This table holds calculated volume per atom and maximum atomic spin moment for 10 crystals of space group Pm-3m. The calculations used r2SCAN and were run in VASP. The atomic mass column is taken from the formula. It was not calculated.

| crystal | volume per atom (Å³) | mean atomic mass (u) | max. spin moment of an atom (μB) |
|---|---|---|---|
| Gd3InN | 23.182 | 120.12 | 6.9 |
| PrB6 | 10.147 | 29.40 | 2.1 |
| Mn3AlC | 12.422 | 40.76 | 3.2 |
| Mg3FeO4 | 9.415 | 24.09 | 3.6 |
| Co4N | 10.197 | 49.95 | 2.1 |
| Ti3CrN4 | 9.407 | 31.45 | 2.7 |
| NdB6 | 10.214 | 29.87 | 3.1 |
| Sm3InN | 25.026 | 115.98 | 5.3 |
| AlFe3C | 10.916 | 41.31 | 2.1 |
| Mg3NiO4 | 9.138 | 24.45 | 1.5 |

The largest volume per atom is found for Sm3InN, with 25.026 Å³. The smallest is found for Mg3NiO4, with 9.138 Å³. In most cases, the crystal with the higher mean atomic mass also has the larger volume per atom. Compare Co4N with Mn3AlC. The mean atomic mass is 49.95 u for Co4N and 40.76 u for Mn3AlC. The volume per atom is 10.197 Å³ for Co4N and 12.422 Å³ for Mn3AlC, so Co4N has the smaller volume per atom despite its higher mean atomic mass. Mean volume per atom: 16.953 Å³ for the 4 crystals that contain nitrogen, 10.375 Å³ for the rest.